Table of density and Fermi velocity for crystals that contain molybdenum

For 11 crystals that contain molybdenum, the density and Fermi velocity were calculated with PBEsol using GPAW 26.7.0, and the results are collected below.

| crystal | density (g/cm³) | mean Fermi velocity (×10⁵ m/s) |
|---|---|---|
| WMo (P4/mmm) | 14.66 | 6.664 |
| TaIr2Mo (P4/mmm) | 18.24 | 5.783 |
| TiNbMo2 (Heusler) | 8.76 | 5.125 |
| MoH (P4_2/mmc) | 8.71 | 5.001 |
| Mo3Si (Fm-3m) | 9.07 | 4.603 |
| CrMoN2 (P-3m1) | 8.25 | 4.539 |
| RhIr2Mo (P3m1) | 17.07 | 4.451 |
| NiMoGe (I4mm) | 9.54 | 2.737 |
| Co2CuMo (P4/mmm) | 9.94 | 2.565 |
| Ta2InMo (Heusler) | 13.50 | 2.293 |
| Ni2CuMo (Heusler) | 9.67 | 2.019 |

The Fermi velocity is highest for WMo, at 6.664 ×10⁵ m/s, and lowest for Ni2CuMo, at 2.019 ×10⁵ m/s. Compared across the table, density and Fermi velocity follow no evident pattern.